**On the outward shift of the neighbours and maximum shift of a host atom of point defects in crystals that contain antimony**

The table lists the outward shift of the neighbours and maximum shift of a host atom of 10 point defects in crystals that contain antimony, calculated with PBE in VASP.

\begin{tabular}{lrrrr}
\hline
crystal & crystal structure & defect & mean outward shift of neighbours (Å) & max. shift of a host atom (Å) \\
\hline
RuSb2 & Pnnm & Ru-on-Sb antisite, +0.8\% biaxial strain in the (001) plane, cell of 24 atoms & -0.2 & 0.28 \\
Al4GaInSb6 & P3m1 & Al-on-Sb antisite (site 4 of 6), cell of 36 atoms & -0.1 & 0.17 \\
InBi2SbTe6 & – & Sb-on-Te antisite (next to 1 Bi and 2 In), sheet, cell of 20 atoms & 0.1 & 0.46 \\
MnPtSb & half-Heusler & Mn vacancy, cell of 23 atoms & 0.1 & 0.08 \\
InSb & zinc blende & Sb-on-In antisite, cell of 32 atoms & 0.1 & 0.08 \\
BiSbTe3 & – & Sb-on-Bi antisite, sheet, cell of 35 atoms & -0.1 & 0.10 \\
Ga5InSb4As2 & Cm & As-on-Sb antisite (site 1 of 4), cell of 24 atoms & -0.1 & 0.15 \\
In6SbAs4P & Pm & In-on-As antisite (site 1 of 4), cell of 24 atoms & 0.1 & 0.18 \\
Ga4InSbP4 & R3m & In-on-Ga antisite (site 2 of 4), cell of 30 atoms & 0.1 & 0.14 \\
AlGa4Sb5 & R3m & Sb-on-Ga antisite (site 3 of 4), cell of 30 atoms & 0.3 & 0.27 \\
\hline
\end{tabular}

No tendency connects the maximum shift of a host atom with the outward shift of the neighbours among these crystals.